### Computed volume per atom, effective electron mass and band gap for a set of crystals of space group P6_3mc

The table below collects the volume per atom, effective electron mass and band gap of 12 crystals of space group P6_3mc, all of which were calculated with PBEsol in Quantum ESPRESSO.

```
crystal  volume per atom (Å³)  electron mass (mₑ)  band gap (eV)
In2BN3                  12.16                0.08            0.4
LiAlPF                  13.30                0.14            1.6
Ga3As2P                 21.79                0.15            0.7
AlGa2P3                 20.23                0.33            1.3
Sc2BN3                  11.59                0.40            2.3
Si2GeC3                 10.84                0.44            1.8
ZrSi2C3                 12.14                0.48            0.6
Al2BN3                   9.00                0.50            4.2
HfSi2C3                 12.03                0.66            0.9
TiSi2C3                 11.16                0.90            1.1
TiSiO4                  20.57                2.75            4.1
TiGeO4                  22.65                4.93            4.4
```

The effective electron mass offers little guidance as to the volume per atom here, since the two show no clear connection across the table. Within this set, TiGeO4 has the largest volume per atom, at 22.65 Å³, whereas Al2BN3 has the smallest volume per atom, at 9.00 Å³. The 3 crystals that contain boron have a mean volume per atom of 10.92 Å³, while the remaining ones have a mean of 16.08 Å³. Along TiSi2C3 11.16 Å³, ZrSi2C3 12.14 Å³, HfSi2C3 12.03 Å³, where the changing element moves down its group, the volume per atom goes up at some steps and down at others.